**Formation energy and density of states near the Fermi level across a set of crystals that contain titanium**

The table below lists the formation energy and density of states near the Fermi level of 10 crystals that contain titanium, which I calculated with r2SCAN in VASP 6.6.1. The mean atomic mass was derived from the formula rather than from the runs.

| crystal | structure | mean atomic mass (u) | formation energy (eV/atom) | DOS within 0.2 eV of the Fermi level (states/eV per atom) |
|---|---|---|---|---|
| TiAl2W | I4/mmm | 71.4 | −0.273 | 0.486 |
| TiCoCu | Imma | 56.8 | −0.055 | 0.889 |
| TiGa5Fe2 | I4/mmm | 63.5 | −0.224 | 0.387 |
| TiCu2AgW | I4mm | 93.3 | 0.253 | 0.834 |
| TiWC2 | P-4m2 | 63.9 | −0.075 | 0.399 |
| Ti2MoGe2 | P4/mbm | 67.4 | −0.600 | 0.359 |
| SrTiRu2O6 | P4/mmm | 43.4 | −1.619 | 0.504 |
| TiNb2NiCu6 | P4mm | 67.4 | 0.014 | 0.759 |
| TiNbC | R3m | 50.9 | −0.659 | 0.701 |
| TiW | P3m1 | 115.9 | 0.304 | 1.233 |

There was a general tendency for a higher formation energy to go with a higher mean atomic mass. TiCoCu and Ti2MoGe2 did not fit this. The formation energy of TiCoCu was higher (−0.055 eV/atom against −0.600 eV/atom), but its mean atomic mass was lower, 56.8 u against 67.4 u.

Calculations of this kind did not show whether all of these crystals can be made, and some of them exist only on paper.